Calculations with HSE06 in VASP have now been completed for 14 crystals of space group P4/mmm, and the table presents the resulting minimum direct gaps. Before the present calculations, PBE had been used to relax the crystal structures. The mean atomic mass is included for reference. It is obtained from the formula and does not depend on the calculations.

```
crystal     minimum direct gap (eV)  mean atomic mass (u)
Sr2ZrHfO6                      5.08                 54.09
BaHfAl2O6                      3.90                 46.58
La2LuAlO6                      3.68                 57.58
Ca2ZrTiO6                      3.56                 31.52
Ce3HfO8                        3.47                 60.57
HfTi2Ge3O9                     3.01                 42.41
Sr2ScTaO6                      2.83                 49.71
HfTiGe2O6                      2.77                 46.76
CaTiSO2                        2.30                 30.40
CaTiSeO2                       2.06                 39.78
BaSrH4                         1.94                 38.16
BaTiAl2O6                      1.68                 33.52
CaTiTeO2                       1.64                 49.51
RbKSn2I6                       0.96                112.34
```

Of the crystals in the table, Sr2ZrHfO6 has the largest minimum direct gap, at 5.08 eV, and RbKSn2I6 the smallest, at 0.96 eV. Within this set of crystals, the minimum direct gap gives no reliable indication of the mean atomic mass. For the series CaTiSO2 2.30 eV, CaTiSeO2 2.06 eV, CaTiTeO2 1.64 eV, which changes one element down a group, the minimum direct gap diminishes at each step without interruption. Taking separately the 5 crystals that contain hafnium, one obtains a mean minimum direct gap of 3.65 eV. The other crystals give a mean of 2.29 eV.